Minimum direct gap and surface energy of films that contain oxygen

The minimum direct gap and surface energy given here for 18 films that contain oxygen were obtained by calculation, with LDA as the method and VASP as the code.

```
crystal            crystal structure    film  minimum direct gap (eV)  surface energy (J/m²)
Mg4ZnO5(001)                    Immm   7.4 Å                     1.66                    2.6
SiO2(001)                   P4_32_12   8.6 Å                     3.66                    2.3
ZrTiO4(100)                     P2_1   9.7 Å                     2.49                    1.6
ScTaO4(001)                     P2/c   5.1 Å                     2.80                    1.6
ScInO3(0001)                     R-3  14.2 Å                     3.00                    1.4
ZrHfO4(100)                     Pmmn   7.1 Å                     3.48                    1.4
Li3Zn2SbO6(010)                 C2/m   4.5 Å                     2.32                    1.3
LuTaO4(010)                       Pc  10.1 Å                     3.72                    1.2
GaInO3(10-10)               P6_3/mmc   5.7 Å                     1.48                    1.1
MgZnO2(110)                   P4/mmm   6.3 Å                     2.81                    1.0
Al2O3(100)                      C2/m  11.4 Å                     4.65                    0.9
Nb2O5(010)                      Pmmn  12.8 Å                     2.16                    0.9
TiSnO4(100)                    I-4m2   3.8 Å                     3.36                    0.9
Li2HfO3(100)                    C2/m  18.7 Å                     4.60                    0.7
BaSrCuBrO2(11-20)                R3m   8.2 Å                     1.55                    0.6
TiO2(010)                       Pnma   3.7 Å                     3.47                    0.5
Na2SO4(010)                     Fddd   4.8 Å                     4.69                    0.4
Na4Br2O(001)                  I4/mmm  14.5 Å                     2.15                    0.2
```

Of the crystals in the table, Na2SO4(010) has the largest minimum direct gap, at 4.69 eV, and GaInO3(10-10) the smallest minimum direct gap, at 1.48 eV. The surface energy gives little indication of the minimum direct gap here, since the two do not follow each other in any clear way.